Results for point defects in crystals that contain silicon: defect formation energy and density of states near the Fermi level

In the table, calculated values of the defect formation energy and density of states near the Fermi level are given for 17 point defects in crystals that contain silicon. The calculations were performed with GPAW at the PBEsol level.

```json
[
  {"crystal": "ZrTiSi4", "crystal structure": "P2/c", "defect": "Zr-on-Ti antisite, cell of 36 atoms", "defect formation energy (eV)": -0.02, "DOS within 0.4 eV of the Fermi level (states/eV per atom)": 0.4},
  {"crystal": "Hf2MoSiC4", "crystal structure": "P3m1", "defect": "Si-on-Mo antisite, cell of 32 atoms", "defect formation energy (eV)": 0.01, "DOS within 0.4 eV of the Fermi level (states/eV per atom)": 0.3},
  {"crystal": "Si2GeC", "crystal structure": "P-4m2", "defect": "Ge-on-Si antisite (next to 2 C), cell of 32 atoms", "defect formation energy (eV)": 0.41, "DOS within 0.4 eV of the Fermi level (states/eV per atom)": 0.1},
  {"crystal": "TaSiC2", "crystal structure": "P3m1", "defect": "Si-on-Ta antisite (site 1 of 3), cell of 36 atoms", "defect formation energy (eV)": 0.54, "DOS within 0.4 eV of the Fermi level (states/eV per atom)": 0.3},
  {"crystal": "Li2Si", "crystal structure": "R-3m", "defect": "Si-on-Li antisite (11-fold site), cell of 24 atoms", "defect formation energy (eV)": 0.79, "DOS within 0.4 eV of the Fermi level (states/eV per atom)": 0.3},
  {"crystal": "Mn2MoSi", "crystal structure": "Heusler", "defect": "Mn-on-Si antisite, cell of 32 atoms", "defect formation energy (eV)": 1.27, "DOS within 0.4 eV of the Fermi level (states/eV per atom)": 0.6},
  {"crystal": "MnNi2Si", "crystal structure": "Heusler", "defect": "Si-on-Ni antisite, cell of 32 atoms", "defect formation energy (eV)": 1.34, "DOS within 0.4 eV of the Fermi level (states/eV per atom)": 0.7},
  {"crystal": "Si4Ge4SnC", "crystal structure": "Cm", "defect": "Si vacancy (site 4 of 4), cell of 29 atoms", "defect formation energy (eV)": 1.47, "DOS within 0.4 eV of the Fermi level (states/eV per atom)": 0.3},
  {"crystal": "Si7Ge", "crystal structure": "R3", "defect": "Si vacancy (site 3 of 3), cell of 31 atoms", "defect formation energy (eV)": 1.49, "DOS within 0.4 eV of the Fermi level (states/eV per atom)": 0.2},
  {"crystal": "PdSi", "crystal structure": "Pnma", "defect": "Si-on-Pd antisite, cell of 32 atoms", "defect formation energy (eV)": 1.57, "DOS within 0.4 eV of the Fermi level (states/eV per atom)": 0.3},
  {"crystal": "Si3Sn2", "crystal structure": "R3m", "defect": "Si vacancy (site 2 of 6), cell of 29 atoms", "defect formation energy (eV)": 1.71, "DOS within 0.4 eV of the Fermi level (states/eV per atom)": 0.2},
  {"crystal": "Ta2Si", "crystal structure": "I4/mcm", "defect": "Si vacancy, cell of 23 atoms", "defect formation energy (eV)": 1.82, "DOS within 0.4 eV of the Fermi level (states/eV per atom)": 0.7},
  {"crystal": "Si", "crystal structure": "I4_1/amd", "defect": "C interstitial, cell of 33 atoms", "defect formation energy (eV)": 2.13, "DOS within 0.4 eV of the Fermi level (states/eV per atom)": 0.4},
  {"crystal": "RuMo3Si8", "crystal structure": "Cmmm", "defect": "Mo vacancy (site 1 of 2), cell of 23 atoms", "defect formation energy (eV)": 2.22, "DOS within 0.4 eV of the Fermi level (states/eV per atom)": 0.4},
  {"crystal": "TaWSi4", "crystal structure": "Cmmm", "defect": "Ta-on-Si antisite (next to 5 Si, 2 Ta and 3 W), cell of 36 atoms", "defect formation energy (eV)": 2.36, "DOS within 0.4 eV of the Fermi level (states/eV per atom)": 0.3},
  {"crystal": "Ti2Si3Ge", "crystal structure": "C2", "defect": "Si vacancy (next to 2 Ge, 3 Si and 5 Ti), cell of 35 atoms", "defect formation energy (eV)": 2.46, "DOS within 0.4 eV of the Fermi level (states/eV per atom)": 0.5},
  {"crystal": "Co2NiSi6", "crystal structure": "P-3m1", "defect": "Si-on-Co antisite, cell of 36 atoms", "defect formation energy (eV)": 3.13, "DOS within 0.4 eV of the Fermi level (states/eV per atom)": 0.2}
]
```

The extremes of the defect formation energy are given by the Si-on-Co antisite in Co2NiSi6 with 3.13 eV at the upper end and by the Zr-on-Ti antisite in ZrTiSi4 with -0.02 eV at the lower end. For the crystals listed, the density of states near the Fermi level does not follow the defect formation energy in any evident way. Averaged over the 4 crystals that contain carbon, the defect formation energy is 0.61 eV. For the remaining crystals, the average is 1.71 eV.

All defects are neutral. Their energies are given for atoms exchanged with the pure elements.